## Net spin moments per atom of crystals of space group R3

The table lists the net spin moments per atom of 8 crystals of space group R3, calculated with LDA in SIESTA. The crystal structures come from an earlier relaxation with PBE. The mean atomic mass does not come from the calculations. It follows directly from the formula.

| crystal | mean atomic mass (u) | net moment per atom (μB) |
|---|---|---|
| ZrFe2PbO6 | 51 | 0.000 |
| BaZrFe2O6 | 44 | 0.000 |
| TiIn3O6 | 49 | 0.000 |
| MnBiO3 | 62 | 0.198 |
| FeRuBi2O6 | 67 | 0.388 |
| BaCo2AsPO8 | 38 | 0.462 |
| TiCo2SnO6 | 38 | 0.600 |
| SrMnFeBiO6 | 50 | 0.794 |

ZrFe2PbO6 and SrMnFeBiO6 agree closely in mean atomic mass at 51 u and 50 u, but their net spin moments per atom of 0.000 μB and 0.794 μB are clearly apart. Across the table, the mean atomic mass and the net spin moment per atom vary without a clear connection.